Listed here are 13 crystals that contain yttrium together with their band gaps. The values come from HSE06 calculations run in VASP 6.6.1. The crystal structures had been relaxed with LDA before these calculations. The mean atomic mass comes from the formula of each crystal rather than from the calculations.

| crystal | band gap (eV) | mean atomic mass (u) |
|---|---|---|
| YPtBi (half-Heusler) | 0.00 | 164.3 |
| Y3InN4 (Pm-3m) | 0.49 | 54.7 |
| YSc3AlN5 (Cm) | 1.26 | 32.1 |
| Y2Sc6AlInN10 (P1) | 1.51 | 36.5 |
| YSc3InN5 (Cm) | 1.75 | 40.9 |
| YGa5N6 (P3m1) | 2.96 | 43.5 |
| YTaO4 (P-4m2) | 3.99 | 55.6 |
| Cs2YAgF6 (Fm-3m) | 5.27 | 57.7 |
| YScTa2O8 (C2) | 5.41 | 52.0 |
| LuY2ScTa4O16 (C2) | 5.48 | 57.4 |
| YTaO4 (P2/c) | 5.63 | 55.6 |
| LaYO3 (P3m1) | 5.63 | 55.2 |
| La2YAlO6 (R-3) | 6.30 | 49.0 |

The band gap does not follow the mean atomic mass in any clear way across this set.